Here I collect 9 crystals of space group Pm and give their maximum zone-centre phonon frequency without LO shift and Debye temperature, each calculated with PET-MAD-S 1.6+D3(BJ) using UPET.

| crystal | max. phonon at Γ, no LO shift (cm⁻¹) | elastic Debye temperature (K) |
|---|---|---|
| Hg4Se3S | 249.3 | 139.7 |
| Bi2Sb2Te3Se3 | 183.1 | 164.7 |
| ZnHg3SeS3 | 297.3 | 173.6 |
| In3SbAsP | 311.4 | 230.0 |
| In10SbAsP8 | 337.0 | 262.9 |
| TaSbO5 | 894.0 | 446.9 |
| Al10SbAsP8 | 472.9 | 472.1 |
| Al4AsP3 | 437.1 | 494.1 |
| Si4GeSnN8 | 1079.9 | 677.7 |

- The maximum zone-centre phonon frequency without LO shift ranges from 183.1 cm⁻¹ for Bi2Sb2Te3Se3 to 1079.9 cm⁻¹ for Si4GeSnN8.
- Crystals with a higher maximum zone-centre phonon frequency without LO shift mostly have a higher Debye temperature as well.
- TaSbO5 and Al4AsP3 go against this: with 894.0 cm⁻¹ against 437.1 cm⁻¹, TaSbO5 has the higher maximum zone-centre phonon frequency without LO shift, while its Debye temperature (446.9 K) is lower than that of Al4AsP3 (494.1 K).
- Of the crystals in the table, 3 contain selenium. Their mean maximum zone-centre phonon frequency without LO shift is 243.2 cm⁻¹, while the others average 588.7 cm⁻¹.